**Crystals that contain barium: elastic constant C44 and longitudinal speed of sound**

The table below lists the elastic constant C44 and longitudinal speed of sound of 9 crystals that contain barium, all calculated with PBE+D3(BJ) in CP2K.

| crystal | structure | C44 (GPa) | longitudinal speed of sound (km/s) |
|---|---|---|---|
| BaSi2 | P6/mmm | 48.96 | 4.4 |
| BaAlSi | P-6m2 | 39.57 | 5.2 |
| BaO | rock salt | 39.34 | 4.7 |
| BaAlGe | P-6m2 | 36.21 | 4.5 |
| Ba3PbO | Pm-3m | 28.56 | 3.4 |
| Ba3Si2 | P4_32_12 | 24.13 | 3.5 |
| Ba3Ge2 | P4_32_12 | 21.48 | 3.1 |
| K2BaS2 | P-3m1 | 17.14 | 4.0 |
| BaHgO2 | R-3m | 4.31 | 3.2 |

Crystals with a higher longitudinal speed of sound tend to have a higher elastic constant C44 as well, although the trend is not without exceptions. The trend does not hold for BaO and BaSi2. With 4.7 km/s, BaO has the higher longitudinal speed of sound (against 4.4 km/s for BaSi2), but its elastic constant C44 is lower: 39.34 GPa against 48.96 GPa. Another case of this kind is K2BaS2 compared with Ba3PbO. Although the longitudinal speed of sound of K2BaS2 (4.0 km/s) is higher than that of Ba3PbO (3.4 km/s), the elastic constant C44 of K2BaS2 (17.14 GPa) is lower than that of Ba3PbO (28.56 GPa). The longitudinal speed of sound ranges from 3.1 km/s for Ba3Ge2 to 5.2 km/s for BaAlSi.